The density of states near the Fermi level and maximum atomic spin moment given here for 11 point defects in crystals that contain niobium were calculated, with PBEsol as the method and GPAW 26.7.0 as the code.

<table>
<tr><th>crystal</th><th>crystal structure</th><th>defect</th><th>DOS within 0.4 eV of the Fermi level (states/eV per atom)</th><th>max. spin moment of an atom (μB)</th></tr>
<tr><td>Nb4MnC2S4</td><td>P2/m</td><td>25% Br</td><td>0.4</td><td>3.623</td></tr>
<tr><td>TaNbAl6</td><td>C2/m</td><td>Fe-doped, cell of 24 atoms</td><td>0.3</td><td>2.649</td></tr>
<tr><td>NbAl3</td><td>I4/mmm</td><td>20% Mn</td><td>0.2</td><td>2.053</td></tr>
<tr><td>Ta2NbC3</td><td>P-3m1</td><td>Mn-doped, cell of 24 atoms</td><td>0.4</td><td>1.970</td></tr>
<tr><td>Nb2Co7Mo4</td><td>R3m</td><td>25% Fe</td><td>1.3</td><td>1.931</td></tr>
<tr><td>TaNbCo4</td><td>F-43m</td><td>Co-on-Nb antisite, cell of 24 atoms</td><td>1.4</td><td>1.153</td></tr>
<tr><td>TaNbCo6</td><td>Fm-3m</td><td>Ta vacancy, cell of 31 atoms</td><td>1.2</td><td>1.029</td></tr>
<tr><td>NbCu2</td><td>cubic Laves</td><td>Fe-doped, cell of 24 atoms</td><td>1.2</td><td>0.954</td></tr>
<tr><td>NbVAs2Cl2</td><td>P2/m</td><td>Ru-doped, cell of 24 atoms</td><td>0.5</td><td>0.647</td></tr>
<tr><td>NbS2</td><td>–</td><td>V-doped, sheet, cell of 36 atoms</td><td>0.5</td><td>0.458</td></tr>
<tr><td>Hf2NbVO8</td><td>Cmm2</td><td>Hf vacancy (site 2 of 2), cell of 23 atoms</td><td>0.0</td><td>0.000</td></tr>
</table>

Nb4MnC2S4 with 25% Br has the largest maximum atomic spin moment in the table, 3.623 μB, and the Hf vacancy in Hf2NbVO8 the smallest, 0.000 μB. For these crystals, knowing the density of states near the Fermi level tells you little about the maximum atomic spin moment.